For 7 crystals that contain hafnium, the elastic constant C12 and longitudinal speed of sound given here were obtained from calculations with PET-OMat-S, performed in UPET.

```
crystal	structure	C12 (GPa)	longitudinal speed of sound (km/s)
Hf6Ga2W	P-62m	83	3.61
HfZn2Ga	P4/mmm	85	4.29
HfTaC2	P-4m2	123	5.02
HfZnGa2N4	I-42m	120	5.79
HfTa5C6	P-3m1	166	6.23
HfCrWC3	P3m1	170	6.35
HfNb6N7	R-3m	191	6.66
```

The table shows a tendency for the elastic constant C12 to increase along with the longitudinal speed of sound, such that crystals with a higher longitudinal speed of sound mostly have a higher elastic constant C12. One deviation concerns HfZnGa2N4 and HfTaC2. The longitudinal speed of sound is higher for HfZnGa2N4, at 5.79 km/s against 5.02 km/s, but the elastic constant C12 of HfZnGa2N4, 120 GPa, is lower than that of HfTaC2, 123 GPa.